Crystals that contain manganese: calculated mean nearest-neighbour distance and magnetocrystalline anisotropy energy

This table records the calculated mean nearest-neighbour distance and magnetocrystalline anisotropy energy for 11 crystals that contain manganese. All calculations were done with PBEsol in the unnamed code. Whether all of these crystals can be made was not settled by these calculations. Some of them exist only on paper.

```
crystal,structure,mean nearest-neighbour distance (Å),"magnetic anisotropy, positive for an easy axis (meV/atom)"
LaMnGe,P4/nmm,2.66,0.2160
Mn4Co3Pd,P4/mmm,2.47,0.0347
MnNiGe,P6_3/mmc,2.40,0.0226
CaLa2MnO6,R-3,2.03,0.0079
La2MnCdO6,R-3,2.02,0.0098
La2MnZnO6,R-3,2.01,0.0073
La2MgMnO6,R-3,2.00,0.0057
SrMnWO6,P312,1.96,0.0131
BaMnF6,R-3m,1.93,-0.0094
BaSrMn2F12,R-3m,1.92,-0.0096
SrMnF6,R-3m,1.91,-0.0097
```

The magnetocrystalline anisotropy energy ranged from -0.0097 meV/atom for SrMnF6 to 0.2160 meV/atom for LaMnGe, so these two crystals had the lowest and the highest magnetocrystalline anisotropy energy in the set. Crystals with a larger mean nearest-neighbour distance mostly had a higher magnetocrystalline anisotropy energy as well. CaLa2MnO6 did not follow this tendency. Its mean nearest-neighbour distance was larger than that of SrMnWO6 (2.03 Å against 1.96 Å), yet its magnetocrystalline anisotropy energy was lower, at 0.0079 meV/atom against 0.0131 meV/atom.